### Calculated isotopically pure lattice thermal conductivity at 300 K, longitudinal speed of sound and Debye temperature for crystals of space group P-43m

This entry collects isotopically pure lattice thermal conductivity at 300 K, longitudinal speed of sound and Debye temperature for 19 crystals of space group P-43m. None of the values is measured: I calculated all of them in UPET with PET-OMAD-S.

```
crystal,"lattice thermal conductivity at 300 K, single isotopes (W/(m K))",longitudinal speed of sound (km/s),elastic Debye temperature (K)
Be4TeS3,53,6.699,517.2
Zn3HgTe4,3,3.408,189.9
Mg3BeSe4,16,4.750,281.1
MgBe3Se4,32,5.322,366.4
AlB3As4,89,6.574,510.5
GaIn3P4,42,4.864,302.9
In4As3P,24,4.121,245.6
ZnHg3Te4,1,2.881,142.1
Cd4TeS3,6,3.779,195.4
Zn3CdS4,17,4.975,309.7
ScB3N4,12,11.119,1019.1
Ga3InP4,51,5.395,357.2
Be4Te3S,45,5.037,362.6
AlIn3P4,31,5.102,314.7
Zn4Se3O,10,4.637,294.9
ZnCd3S4,12,4.404,247.9
Al3InP4,26,6.462,416.9
TaCu3Se4,4,3.136,214.4
Ga3InAs4,17,4.369,282.1
```

I see a general tendency for the isotopically pure lattice thermal conductivity at 300 K to be higher in crystals whose Debye temperature is higher. ScB3N4 has a higher Debye temperature than GaIn3P4 (1019.1 K against 302.9 K), yet its isotopically pure lattice thermal conductivity at 300 K is lower: 12 W/(m K) against 42 W/(m K). A mean isotopically pure lattice thermal conductivity at 300 K of 49 W/(m K) for the 3 crystals that contain aluminium stands against a mean of 22 W/(m K) for all others. Compare Be4TeS3 and AlB3As4: similar Debye temperature, 517.2 K and 510.5 K, but distinctly different isotopically pure lattice thermal conductivity at 300 K, 53 W/(m K) and 89 W/(m K).